Below are densities of states near the Fermi level for 11 crystals that contain silicon. The values come from LDA calculations run in Elk 10.4.9. The crystal structures were relaxed beforehand with PBEsol. The formula alone gives the mean atomic mass. It is not an output of the calculations.

| crystal | mean atomic mass (u) | DOS within 0.2 eV of the Fermi level (states/eV per atom) |
|---|---|---|
| Si3Pb (P-4m2) | 73 | 0.068 |
| SiSn (R-3m) | 73 | 0.250 |
| NiSi2 (fluorite) | 38 | 0.295 |
| Pd2Pt2SiGe (Pmmm) | 117 | 0.305 |
| Pd3Pt3Si2 (Pmmm) | 120 | 0.314 |
| PdSi (P2_13) | 67 | 0.324 |
| HfNi2PtSi4 (Pm) | 75 | 0.405 |
| Pd3Si2 (P-6m2) | 75 | 0.472 |
| WSiAs (P4/nmm) | 96 | 0.509 |
| Ti2SiPb (P-6m2) | 83 | 0.606 |
| RuSi2 (fluorite) | 52 | 0.751 |

Of all entries, RuSi2 shows the highest density of states near the Fermi level (0.751 states/eV per atom) and Si3Pb the lowest (0.068 states/eV per atom). No clear link between density of states near the Fermi level and mean atomic mass appears here.